Calculated density of states near the Fermi level and surface energy for films that contain indium

The table lists the density of states near the Fermi level and surface energy of 9 films that contain indium, calculated with r2SCAN in GPAW.

| crystal | crystal structure | film | DOS within 0.2 eV of the Fermi level (states/eV per atom) | surface energy (J/m²) |
|---|---|---|---|---|
| InAuSb2(11-20) | P3m1 | 8.6 Å | 0.1 | 0.187 |
| In3AsP2(100) | I4/mmm | 5.9 Å | 0.7 | 0.793 |
| InAgSn(11-20) | P3m1 | 6.9 Å | 0.3 | 0.411 |
| InPt3(311) | Cu3Au type | 4.8 Å | 0.9 | 1.667 |
| Lu2InPd2(100) | P4/mbm | 11.4 Å | 0.5 | 1.413 |
| GaIn2Te3(100) | C2/m | 19.2 Å | 0.4 | 0.239 |
| Cr2In(101) | I4/mmm | 8.6 Å | 0.7 | 1.885 |
| Al2GaInTe3Se(010) | Immm | 11.7 Å | 0.4 | 0.233 |
| In3Pd2(11-20) | P-3m1 | 9.1 Å | 0.4 | 0.930 |

With 0.9 states/eV per atom, InPt3(311) shows the highest density of states near the Fermi level of the crystals listed, whereas InAuSb2(11-20) shows the lowest density of states near the Fermi level, 0.1 states/eV per atom. Across the table, density of states near the Fermi level and surface energy tend to increase together: crystals with a higher density of states near the Fermi level mostly have a higher surface energy. Al2GaInTe3Se(010) and InAgSn(11-20) run counter to this trend. The density of states near the Fermi level is 0.4 states/eV per atom for Al2GaInTe3Se(010) and 0.3 states/eV per atom for InAgSn(11-20), whereas the surface energy is 0.233 J/m² and 0.411 J/m², so that the surface energy of Al2GaInTe3Se(010) is lower despite its higher density of states near the Fermi level.